The values in the table are not measured but calculated: change in volume per atom and distance to the site's neighbours for 8 point defects in crystals that contain niobium, obtained with MACE-MPA-0 in MACE.

| crystal | crystal structure | defect | change in volume (%) | mean distance to neighbours (Å) |
|---|---|---|---|---|
| NbSiC2 | P6_3mc | Al-doped, cell of 32 atoms | 0.329 | 2.05 |
| Nb2AlC | P6_3/mmc | 25% B | 0.742 | 2.24 |
| Nb2C | CdI2 type | B-doped, cell of 27 atoms | 0.624 | 2.25 |
| TiNb2C3 | P-3m1 | 3.7% N | -0.154 | 2.27 |
| NbN | WC type | 25% Bi | 9.129 | 2.39 |
| NbP | NiAs type | 12.5% O | -0.234 | 2.59 |
| Ti3NbSi8 | Amm2 | 3.12% As | 0.419 | 2.63 |
| Nb | bcc | La-doped, cell of 32 atoms | 1.152 | 2.95 |

The change in volume per atom ranges from -0.234 % for NbP with 12.5% O up to 9.129 % for NbN with 25% Bi. The change in volume per atom does not follow the distance to the site's neighbours in any clear way for these crystals.